Calculated values only: effective electron mass and density of 15 crystals that contain hafnium, obtained with Quantum ESPRESSO at the PBE level.

```
crystal,structure,electron mass (mₑ),density (g/cm³)
HfZnF6,Fm-3m,0.586,4.432
ZrHfTi6O16,P1,0.753,4.536
ZrHfTi2O8,P2,0.780,5.228
CaSc2HfO6,P4/mmm,0.605,5.331
ZrHfSiGeO8,I-4m2,1.599,5.957
LiHf2AlO6,Pmm2,0.500,6.263
Sr3Hf2O7,I4/mmm,0.520,6.736
Ba2CaZrHf2O9,Amm2,0.621,6.822
HfSiO4,Cmmm,0.516,7.186
Hf2GeN4,Pm,0.399,7.394
HfMoPbO6,F-43m,0.502,7.444
HfGeO4,P2_1/c,0.407,7.753
ZrHf2SnO8,Pm,0.462,8.319
Ba2Hf4SnPbO12,Pmm2,1.033,8.458
HfO2,P4_2/nmc,0.919,10.278
```

Here the effective electron mass gives no useful hint about the density. Of all entries, HfO2 has the highest density (10.278 g/cm³) and HfZnF6 the lowest (4.432 g/cm³).